**Volume per atom, formation energy and density of states near the Fermi level for a set of crystals that contain carbon**

The following table gives the calculated volume per atom, formation energy and density of states near the Fermi level for each of 16 crystals that contain carbon. All values were obtained with PBEsol in VASP.

```
crystal      structure  volume per atom (Å³)  formation energy (eV/atom)  DOS within 0.2 eV of the Fermi level (states/eV per atom)
Ge5Sn4C            R3m                 25.32                       0.401                                                      0.201
Hf2SiC3             Cm                 11.87                       0.236                                                      0.344
AlWPC             P3m1                 14.99                       0.231                                                      0.535
W2Si3C5           P3m1                 11.30                       0.201                                                      0.356
Si4GeC              Cm                 16.65                       0.182                                                      0.079
NbSi2C3          I-4m2                 11.58                       0.095                                                      0.420
TaNbSi3C5         P3m1                 11.75                      -0.028                                                      0.384
Zn2Ni6C          Fm-3m                 10.42                      -0.219                                                      0.201
LaCo2C2         I4/mmm                 11.80                      -0.265                                                      0.489
Y2GaRe4GeC2       Amm2                 15.83                      -0.279                                                      0.419
Ta3W2C5           R-3m                 10.68                      -0.321                                                      0.326
Nb2SiC            R-3m                 13.91                      -0.495                                                      0.674
TiTa3WC5          Imm2                 10.62                      -0.587                                                      0.341
Zr3VC4           Pm-3m                 11.83                      -0.676                                                      0.340
Ti2Mo2CN3         Imm2                  9.81                      -0.992                                                      0.358
Ti2WCN2           P3m1                  9.68                      -1.167                                                      0.448
```

- No consistent connection between the density of states near the Fermi level and the formation energy can be discerned in these data.
- The density of states near the Fermi level is highest for Nb2SiC, which reaches 0.674 states/eV per atom, and lowest for Si4GeC, which has 0.079 states/eV per atom.
- For the 3 crystals that contain germanium, the mean density of states near the Fermi level amounts to 0.233 states/eV per atom, compared with 0.401 states/eV per atom for the remainder of the table.